# Table of crystals of space group P2 with their lattice parameter c and minimum direct gap

This covers 11 crystals of space group P2. The lattice parameter c and minimum direct gap in the table were all obtained from PBEsol calculations in SIESTA.

```
crystal,c (Å),minimum direct gap (eV)
SiGe2PbO8,4.9310,0.693
SiGe2SnO8,4.8644,1.701
SiGeSnO6,5.4553,2.620
Li6SbAsO8,5.1367,2.806
ZnCdW2O8,4.9973,2.890
ZrHfGe2O8,5.6780,3.255
LaLuTaNbO8,5.3508,3.595
LaYTaNbO8,5.3782,3.631
LaYTa2O8,5.3810,4.110
HfSiGeO6,5.6148,4.429
ZrSiGeO6,5.6567,4.533
```

ZrHfGe2O8 has the largest lattice parameter c in the table (5.6780 Å), and SiGe2SnO8 has the smallest lattice parameter c (4.8644 Å). Crystals with a larger lattice parameter c mostly have a larger minimum direct gap as well, though not in every case. SiGeSnO6 and LaLuTaNbO8 go against it. The lattice parameter c of SiGeSnO6 is larger than that of LaLuTaNbO8 (5.4553 Å and 5.3508 Å), but the minimum direct gap of SiGeSnO6 is smaller: 2.620 eV compared with 3.595 eV.